### Calculated densities of states near the Fermi level of crystals of space group Fmmm

The densities of states near the Fermi level of 7 crystals of space group Fmmm appear in the table that follows. They come from calculations with SCAN, carried out in VASP. The crystal structures had been relaxed beforehand with PBEsol. The mean atomic mass listed here is fixed by the formula and is not part of the computed data.

```
crystal  mean atomic mass (u)  DOS within 0.2 eV of the Fermi level (states/eV per atom)
Hf2W                   180.27                                                       1.31
Nb2W                   123.22                                                       0.86
FeNiB                   41.78                                                       0.55
Ta2WMo2                147.53                                                       0.52
W3Mo2                  148.68                                                       0.49
TaW2                   182.88                                                       0.43
TiTaN2O                 54.57                                                       0.23
```

The density of states near the Fermi level does not follow the mean atomic mass in any obvious way here. If we group together the 3 crystals that contain tantalum, their densities of states near the Fermi level average 0.39 states/eV per atom. The other crystals average 0.80 states/eV per atom.

Looking down the density of states near the Fermi level column, the values run from 0.23 states/eV per atom for TiTaN2O up to 1.31 states/eV per atom for Hf2W. The mean atomic mass hardly distinguishes Hf2W (180.27 u) from TaW2 (182.88 u), yet their densities of states near the Fermi level differ markedly, at 1.31 states/eV per atom and 0.43 states/eV per atom.